Below are the formation energy and band gap of 19 crystals of space group Pm that contain lanthanum. These were computed, not measured. We used PBEsol as run in GPAW 26.7.0. The mean atomic mass came from the formula alone, not from the calculations.

```
crystal,formation energy (eV/atom),band gap (eV),mean atomic mass (u)
LaY3Sc4O12,-3.6294,4.29,38.87
La3YSc4O12,-3.6092,4.04,43.87
LaLuY2O6,-3.5433,3.95,58.77
La2LuYO6,-3.5024,3.90,63.77
LaYH2O4,-2.6739,3.88,36.73
LaScInBiO6,-2.3560,2.02,60.37
LaYScBiO6,-2.8273,1.99,57.77
LaScAlBiO6,-2.7112,1.90,51.58
La8SeS7O4,-2.7042,1.89,73.93
La3Lu4ScS12,-2.0961,1.79,77.31
LaLu4Sc3S12,-1.9681,1.51,67.92
La8Se3S3N4,-1.9081,0.93,83.36
La8Se3N4O3,-2.0998,0.87,80.68
La8Te3Se3N4,-1.7281,0.67,99.28
Sr6CaLa7,0.1233,0.00,109.87
Sr6Ca5La3,0.1176,0.00,81.63
Sr6Ca3La5,0.1334,0.00,95.75
LaScTiBiO6,-2.8279,0.00,53.67
LaLu2YB16,-0.5726,0.00,37.54
```

A larger band gap generally went with a lower formation energy. This was a tendency, not a strict rule. The tendency failed for La3Lu4ScS12 and LaScTiBiO6. La3Lu4ScS12 had a larger band gap (1.79 eV against 0.00 eV). But its formation energy of −2.0961 eV/atom was higher than the −2.8279 eV/atom of LaScTiBiO6. Among the crystals that contain yttrium, 7 in all, the band gap averaged 3.15 eV. The remaining crystals averaged 0.96 eV.